The table lists the electron affinity, ionisation energy and band gap of 18 films with (010) faces. All values were calculated with LDA in SIESTA. All calculations start from structures that PBEsol had already relaxed.

```
crystal,crystal structure,film,electron affinity (eV),ionisation energy (eV),band gap (eV)
SiSn(010),Amm2,"16.9 Å, H-capped",3.75,4.474,0.721
HfZn2SnO6(010),P2_1/c,5.4 Å,4.68,6.377,1.694
SiO2(010),Cc,8.7 Å,5.24,6.862,1.617
ZnCd3Se2S2(010),Cm,10.3 Å,4.24,6.019,1.774
MnZnCdTe3(010),Imm2,4.4 Å,4.34,4.879,0.541
AgBi2S3Cl(010),P2_1/m,4.0 Å,4.07,5.517,1.451
Mg4TeSe3(010),Cm,10.8 Å,3.64,6.205,2.568
NbVO5(010),Cm,7.4 Å,5.36,7.200,1.842
NaLiS2(010),C2/m,9.2 Å,3.69,4.870,1.175
SiGeO4(010),P2_1/c,8.6 Å,5.77,8.573,2.804
Al3Ga2As3P2(010),Cm,7.9 Å,4.31,5.421,1.116
Ga3AlN4(010),Cm,7.9 Å,3.99,6.013,2.024
TlBiCl4(010),Cmmm,20.2 Å,5.05,6.643,1.592
AlGa4InAs6(010),Cm,6.1 Å,5.05,5.304,0.251
SiGe3(010),Imm2,"6.5 Å, H-capped",3.75,4.572,0.819
CsPbBr3(010),Pnma,6.8 Å,2.41,5.784,3.375
ZnSiN2(010),Pna2_1,12.5 Å,3.44,6.232,2.788
NbAlO4(010),Pnc2,11.5 Å,4.56,7.429,2.864
```

In this table, band gap and ionisation energy mostly rise together. A few crystals may depart from this. An example against the trend is CsPbBr3(010). Its band gap of 3.375 eV exceeds the 1.617 eV of SiO2(010). Its ionisation energy of 5.784 eV is nonetheless lower than that of SiO2(010), which is 6.862 eV.

Of all crystals listed, SiGeO4(010) has the highest ionisation energy (8.573 eV). SiSn(010) has the lowest ionisation energy (4.474 eV). SiGeO4(010) and ZnSiN2(010) have nearly the same band gap, at 2.804 eV and 2.788 eV. Their ionisation energies differ clearly, at 8.573 eV and 6.232 eV. Averaged over the 5 crystals that contain oxygen, the ionisation energy is 7.288 eV. Averaged over the rest, it is 5.533 eV.